# Ionisation energy and surface energy for films with (010) faces

This table gives the ionisation energy and surface energy of 7 films with (010) faces. Every value was computed with vdW-DF-cx using SIESTA 5.4.2.

\begin{tabular}{lrrrr}
\hline
crystal & crystal structure & film & ionisation energy (eV) & surface energy (J/m²) \\
\hline
CdSb(010) & Pbca & 8.3 Å & 4.379 & 0.50 \\
ZnWO4(010) & P2/c & 5.8 Å & 7.392 & 0.64 \\
CaZnF4(010) & Cmmm & 10.6 Å & 7.687 & 0.68 \\
TiSiO4(010) & Cmmm & 6.3 Å & 7.770 & 1.18 \\
SiGeO4(010) & Cmmm & 12.4 Å & 7.824 & 1.41 \\
ZrO2(010) & P2\_1/c & 7.9 Å & 3.542 & 2.71 \\
Ta2O5(010) & Cmmm & 13.0 Å & 5.500 & 0.93 \\
\hline
\end{tabular}

Comparing ionisation energy with surface energy across the entries reveals no clear pattern. At 7.824 eV, the ionisation energy of SiGeO4(010) is the highest listed. ZrO2(010) sits at the other end with 3.542 eV.